Layer spacing and interlayer binding energy for a set of sheets that contain selenium

Below are 7 sheets that contain selenium with their layer spacing and interlayer binding energy. The values come from PET-OMat-S+D3(BJ) calculations run in UPET 0.3.1.

| crystal | form | layer spacing (Å) | binding energy of the two layers (J/m²) |
|---|---|---|---|
| BiSbTeSe2 | parallel, Se over Se | 10.681 | 0.1817 |
| Bi2Se2S | parallel, Se over Bi | 9.607 | 0.3182 |
| Bi2Se3 | parallel, Se over a deeper Se | 9.544 | 0.3503 |
| MoSe2 | parallel, Se over Se | 6.919 | 0.3696 |
| WSeS | parallel, Se over a hollow | 6.277 | 0.5333 |
| TiSe2 | parallel, Se over Ti | 6.100 | 0.4529 |
| PtSe2 | turned 180°, Se over a deeper Se | 5.254 | 0.5415 |

At one end of the layer spacing column stands BiSbTeSe2 with 10.681 Å. At the other end stands PtSe2 with 5.254 Å. As a rule here, the layer spacing is smaller in crystals whose interlayer binding energy is higher. WSeS and TiSe2 go against this. Although WSeS has the higher interlayer binding energy of the two (0.5333 J/m² and 0.4529 J/m²), its layer spacing of 6.277 Å is larger than the 6.100 Å of TiSe2.